This table collects calculated outward shift of the neighbours, maximum shift of a host atom and defect formation energy for 13 point defects in crystals that contain silicon. The calculations used PET-OMat-S and were carried out in UPET 0.3.1.

| crystal | crystal structure | defect | mean outward shift of neighbours (Å) | max. shift of a host atom (Å) | defect formation energy (eV) |
|---|---|---|---|---|---|
| Si7C | P-43m | C-on-Si antisite (next to 4 Si), cell of 32 atoms | -0.328 | 0.33 | -0.6 |
| Si7Ge | P-43m | Ge-on-Si antisite (next to 1 Ge and 3 Si), cell of 32 atoms | 0.040 | 0.04 | 0.1 |
| Si4Ge3Sn3 | R3m | Si-on-Ge antisite (next to 1 Ge and 3 Si), cell of 30 atoms | -0.050 | 0.06 | 0.1 |
| WMoSi4 | C2/m | W-on-Mo antisite, cell of 36 atoms | 0.002 | 0.00 | 0.5 |
| PdPtSi | P-62m | Pd vacancy, cell of 26 atoms | -0.019 | 0.09 | 1.3 |
| Si5Ge3Sn2 | Cm | Sn vacancy (next to 4 Ge), cell of 29 atoms | -0.430 | 0.56 | 2.1 |
| Si5GeN8 | I-4 | Ge-on-Si antisite (site 1 of 2), cell of 28 atoms | 0.092 | 0.10 | 2.5 |
| Si7Ge8Sn | Cm | Si vacancy (site 5 of 7), cell of 31 atoms | -0.147 | 0.26 | 2.6 |
| Pt2SiGe | Pmma | Si-on-Pt antisite (next to 2 Ge and 4 Si), cell of 32 atoms | 0.005 | 0.17 | 2.8 |
| Si3Ge | P2/m | Si vacancy (next to 2 Ge and 2 Si), cell of 31 atoms | -0.308 | 0.54 | 2.9 |
| ZrSiC2 | Pmc2_1 | Si vacancy, cell of 31 atoms | -0.057 | 1.21 | 4.0 |
| Zr2SiGeS2 | P-4m2 | Zr vacancy, cell of 23 atoms | 0.000 | 0.10 | 4.1 |
| Si4SnC5 | P3m1 | C-on-Si antisite (site 2 of 4), cell of 40 atoms | -0.188 | 0.23 | 4.3 |

The largest and smallest values of outward shift of the neighbours are found for the Ge-on-Si antisite in Si5GeN8 (0.092 Å) and the Sn vacancy in Si5Ge3Sn2 (-0.430 Å) respectively. There is an inverse tendency: where the maximum shift of a host atom is larger, the outward shift of the neighbours is usually smaller.

The tendency does not hold for the Si-on-Pt antisite in Pt2SiGe and the Si-on-Ge antisite in Si4Ge3Sn3. Although the Si-on-Pt antisite in Pt2SiGe has a larger maximum shift of a host atom (0.17 Å against 0.06 Å), its outward shift of the neighbours is larger (0.005 Å against -0.050 Å). Crystals that contain tin, 4 in total, average -0.204 Å in outward shift of the neighbours, compared with -0.064 Å for the remaining ones.